The table lists 8 films that contain scandium. For each, it gives the mean nearest-neighbour distance, band gap and ionisation energy. The values were calculated with PBE in CP2K 2026.2.

```
crystal         crystal structure                     film  mean nearest-neighbour distance (Å)  band gap (eV)  ionisation energy (eV)
ScAlIn2N4(010)                  –   9 Å, Al at the surface                                2.183          0.703                   4.708
ScN(001)                rock salt                    6.7 Å                                2.201          0.188                   3.566
ScInN2(11-20)                R-3m                    6.6 Å                                2.133          0.368                   4.392
ScAlN2(11-20)                 R3m                    8.2 Å                                1.921          1.871                   4.130
ScTaO4(100)                  Cmmm                    6.7 Å                                1.889          1.534                   7.032
ScAlO3(001)                  Pnma                    5.0 Å                                1.889          3.147                   6.008
ScAl3O6(100)                    –  12 Å, Sc at the surface                                1.805          4.479                   6.642
ScCuS2(11-20)                P3m1                    7.4 Å                                2.320          1.480                   5.067
```

The largest mean nearest-neighbour distance belonged to ScCuS2(11-20). It came to 2.320 Å. The smallest belonged to ScAl3O6(100), at 1.805 Å. We saw a tendency in the table. Where the mean nearest-neighbour distance was larger, the band gap was mostly smaller. An exception appeared with ScCuS2(11-20). Its mean nearest-neighbour distance of 2.320 Å exceeded the 2.133 Å of ScInN2(11-20). Its band gap of 1.480 eV was nonetheless larger than that of ScInN2(11-20), which was 0.368 eV.